The table below lists the density and volume per atom of 11 crystals that contain praseodymium, calculated with PBE in VASP 6.6.1. No calculation was needed for the mean atomic mass, which is obtained from the formula.

| crystal | structure | density (g/cm³) | mean atomic mass (u) | volume per atom (Å³) |
|---|---|---|---|---|
| Pr4Hg | P6/mmm | 5.125 | 153 | 49.52 |
| PrAu2As3 | P6/mmm | 5.113 | 127 | 41.12 |
| Pr4Hg | R3m | 7.137 | 153 | 35.56 |
| KPrBr4 | P1 | 3.956 | 83 | 34.95 |
| Pr4O | Pm-3m | 6.960 | 116 | 27.66 |
| Pr2B | Cmcm | 6.332 | 98 | 25.58 |
| Pr3B | Fm-3m | 7.041 | 108 | 25.56 |
| PrAlF | P4/mmm | 4.266 | 62 | 24.25 |
| PrScO | Immm | 4.617 | 67 | 24.20 |
| PrScO | Fmm2 | 5.351 | 67 | 20.88 |
| PrScO | P6/mmm | 5.556 | 67 | 20.11 |

The largest volume per atom here is that of Pr4Hg (P6/mmm), 49.52 Å³, and the smallest is found for PrScO (P6/mmm), 20.11 Å³. Crystals with a larger volume per atom tend to have a higher mean atomic mass as well, although the trend is not perfect. KPrBr4 and Pr3B go against this tendency. The volume per atom is larger for KPrBr4 (34.95 Å³) than for Pr3B (25.56 Å³), whereas the mean atomic mass of KPrBr4, 83 u, is lower than that of Pr3B, 108 u. For the 3 crystals that contain scandium, the mean volume per atom comes to 21.73 Å³. For all other crystals it is 33.02 Å³. Pr4Hg (R3m) and KPrBr4 have nearly the same volume per atom (35.56 Å³ and 34.95 Å³), but clearly different values of mean atomic mass: 153 u and 83 u.